For 16 crystals that contain aluminium, the formation energy and mean nearest-neighbour distance were calculated with LDA using VASP and are given below.

<table>
<tr><th>crystal</th><th>structure</th><th>formation energy (eV/atom)</th><th>mean nearest-neighbour distance (Å)</th></tr>
<tr><td>Al3In2CuO8</td><td>Cm</td><td>-2.504</td><td>1.87</td></tr>
<tr><td>AlMoN2</td><td>P3m1</td><td>-0.954</td><td>1.89</td></tr>
<tr><td>MgAl4CdO8</td><td>F-43m</td><td>-3.114</td><td>1.93</td></tr>
<tr><td>SrAl2PbO6</td><td>R32</td><td>-2.753</td><td>1.97</td></tr>
<tr><td>Al2GaAsN2</td><td>I-4m2</td><td>-0.703</td><td>2.02</td></tr>
<tr><td>Al2In2PN3</td><td>Pmm2</td><td>-0.638</td><td>2.03</td></tr>
<tr><td>Al3InN4</td><td>Pmmm</td><td>-1.073</td><td>2.04</td></tr>
<tr><td>AlAuSeS</td><td>P3m1</td><td>-0.421</td><td>2.33</td></tr>
<tr><td>AlInCo4</td><td>P-6m2</td><td>0.056</td><td>2.36</td></tr>
<tr><td>Al4SbAs2P</td><td>P3m1</td><td>-0.372</td><td>2.44</td></tr>
<tr><td>AlInCu2Te4</td><td>I-4</td><td>-0.258</td><td>2.57</td></tr>
<tr><td>AlSe</td><td>rock salt</td><td>-0.496</td><td>2.68</td></tr>
<tr><td>La2Al3Pb</td><td>Pmm2</td><td>-0.466</td><td>2.80</td></tr>
<tr><td>Al2Ge2Te5</td><td>P-3m1</td><td>-0.231</td><td>2.81</td></tr>
<tr><td>Sc8Al4CuAg3</td><td>Pm-3m</td><td>-0.370</td><td>2.86</td></tr>
<tr><td>LiAlPbBi2</td><td>Pmmm</td><td>0.165</td><td>2.87</td></tr>
</table>

In most cases, the mean nearest-neighbour distance is larger where the formation energy is higher. Compared with La2Al3Pb, AlInCo4 has a higher formation energy, 0.056 eV/atom against -0.466 eV/atom, and nevertheless a smaller mean nearest-neighbour distance, 2.36 Å against 2.80 Å. Averaged over the 3 crystals that contain oxygen, the formation energy is -2.790 eV/atom. The remaining crystals average -0.443 eV/atom.